The calculations cover 10 crystals of space group P4/mmm that contain fluorine. They were run with PBE in CP2K. The table collects the resulting lattice parameter a and band gap.

| crystal | a (Å) | band gap (eV) |
|---|---|---|
| SrCdF4 | 4.015 | 3.892 |
| AlH2F | 3.394 | 2.056 |
| SrZnF4 | 3.848 | 3.831 |
| InH2F | 3.808 | 0.000 |
| NbSF2 | 4.120 | 0.000 |
| NbOF2 | 4.128 | 0.000 |
| GaH2F | 3.446 | 0.000 |
| Na2CaOF2 | 4.719 | 2.207 |
| NbSeF2 | 4.122 | 0.000 |
| BaSrF4 | 4.307 | 6.387 |

The 3 crystals that contain strontium have a mean band gap of 4.703 eV. The others have a mean of 0.609 eV. Compare the band gap with the lattice parameter a. No clear pattern connects the two in this table.